I ran BEEF-vdW calculations in VASP for 8 crystals of two elements. The table gives their net spin moment per atom and volume per atom. The mean atomic mass is simply taken from the composition.

| crystal | mean atomic mass (u) | net moment per atom (μB) | volume per atom (Å³) |
|---|---|---|---|
| VO2 (rutile) | 27.6 | 0.33 | 10.1 |
| V2O3 (R-3c) | 30.0 | 0.80 | 10.3 |
| FeCo (CsCl type) | 57.4 | 2.26 | 11.6 |
| TiCu3 (Cu3Au type) | 59.6 | 0.37 | 13.8 |
| MnIr (P4/mmm) | 123.6 | 0.00 | 13.4 |
| Ti3Co4 (I4/mmm) | 54.2 | 0.67 | 13.3 |
| VTe2 (P6_3/mmc) | 102.0 | 0.33 | 27.4 |
| VCo2 (Immm) | 56.3 | 0.52 | 11.5 |

VTe2 has the largest volume per atom in the table, at 27.4 Å³. VO2 has the smallest, at 10.1 Å³. Crystals with a higher mean atomic mass mostly have a larger volume per atom as well. It is a tendency, not a strict rule. FeCo and Ti3Co4 go against this. FeCo has the higher mean atomic mass, 57.4 u against 54.2 u. Yet its volume per atom is smaller, 11.6 Å³ against 13.3 Å³.